Here are 11 crystals that contain carbon with their band gaps. The values come from TASK calculations run in GPAW. For the geometries, I used structures that had already been relaxed with r2SCAN, a different method. The mean atomic mass is taken from the formula, not from any of the calculations.

```
crystal            mean atomic mass (u)  band gap (eV)
Si5Sn2C (Cmm2)                       49           0.00
Y3InC (Pm-3m)                        79           0.00
SiC (Pnnm)                           20           0.63
ZrSiC2 (P3m1)                        36           1.38
SrAs2C (R-3m)                        62           1.48
GeSiC2 (P-4m2)                       31           2.11
GeC (zinc blende)                    42           2.24
SrC2 (I4/mmm)                        37           2.58
NaPC (Pmmn)                          22           2.87
MgC2 (rutile)                        16           3.16
NaCN (Pmmn)                          16           6.29
```

As a rule, a higher mean atomic mass goes along with a smaller band gap in this table, though it doesn't hold for every pair. A case that breaks the pattern is GeC. Its mean atomic mass is higher than that of SiC (42 u vs. 20 u), and still its band gap is larger, 2.24 eV against 0.63 eV for SiC. Averaged over the 4 crystals that contain silicon, the band gap is 1.03 eV, compared with 2.66 eV for the others.